## Computed maximum shift of a host atom and outward shift of the neighbours of point defects in crystals that contain selenium

We compute the maximum shift of a host atom and outward shift of the neighbours of 8 point defects in crystals that contain selenium with PET-OMat-S, using UPET, and collect the results in the table.

| crystal | crystal structure | defect | max. shift of a host atom (Å) | mean outward shift of neighbours (Å) |
|---|---|---|---|---|
| Mg3CdTe3Se | Pmm2 | Te vacancy (next to 1 Cd and 3 Mg), cell of 31 atoms | 1.18 | -0.21 |
| MgZn2CdSe4 | P-42m | Zn vacancy, cell of 31 atoms | 0.11 | -0.06 |
| Zn3Se2S | P3m1 | Zn vacancy (next to 1 S and 3 Se), cell of 23 atoms | 0.08 | -0.06 |
| PdSe2 | Pa-3 | Pd-on-Se antisite, cell of 24 atoms | 0.23 | 0.04 |
| Cd6Te2SeS3 | P3m1 | S vacancy (site 3 of 3), cell of 35 atoms | 0.80 | 0.04 |
| MnSbSe2I | C2/m | Mn vacancy (next to 4 I and 2 Se), cell of 29 atoms | 0.19 | 0.06 |
| Cs2Se | Pnma | Cs vacancy (3-fold site), cell of 23 atoms | 0.28 | 0.23 |
| HfSeS | – | Se vacancy (site 1 of 3), sheet, cell of 26 atoms | 0.33 | 0.30 |

The outward shift of the neighbours does not follow the maximum shift of a host atom in any clear way here. The outward shift of the neighbours ranges from -0.21 Å for the Te vacancy in Mg3CdTe3Se to 0.30 Å for the Se vacancy in HfSeS. Splitting the table, we find a mean outward shift of the neighbours of -0.08 Å for the 3 crystals that contain cadmium and of 0.11 Å for all others.